# Hydrogen interstitials compared by gap between filled and empty levels and maximum atomic spin moment

The table lists gap between filled and empty levels and maximum atomic spin moment for 10 hydrogen interstitials, all computed with PBEsol in VASP 6.6.1.

| crystal | crystal structure | defect | gap between filled and empty levels (eV) | max. spin moment of an atom (μB) |
|---|---|---|---|---|
| GaAlN2 | P3m1 | H interstitial, cell of 37 atoms | 0.00 | 0.23 |
| TiSi3O8 | C2/m | H interstitial, cell of 37 atoms | 0.00 | 0.34 |
| AlN | wurtzite | H interstitial, cell of 37 atoms | 0.00 | 0.26 |
| Al2InSb3 | I-4m2 | H interstitial, cell of 31 atoms | 0.00 | 0.13 |
| ZrHfTi2O8 | Pm | H interstitial, cell of 25 atoms | 0.00 | 0.30 |
| MnSe | rock salt | H interstitial, cell of 29 atoms | 0.17 | 4.08 |
| LiNbO3 | R-3 | H interstitial, cell of 41 atoms | 0.38 | 0.38 |
| Al2O3 | R-3c | H interstitial, cell of 41 atoms | 1.75 | 0.33 |
| K2Na3F5 | R-3m | H interstitial, cell of 31 atoms | 2.36 | 0.35 |
| ZrMnF6 | Fm-3m | H interstitial, cell of 33 atoms | 2.37 | 4.57 |

Where the gap between filled and empty levels is larger, the maximum atomic spin moment is mostly larger as well. Compare the H interstitial in Al2O3 and the H interstitial in MnSe: the gap between filled and empty levels of the H interstitial in Al2O3 is larger (1.75 eV against 0.17 eV), while its maximum atomic spin moment is smaller (0.33 μB against 4.08 μB).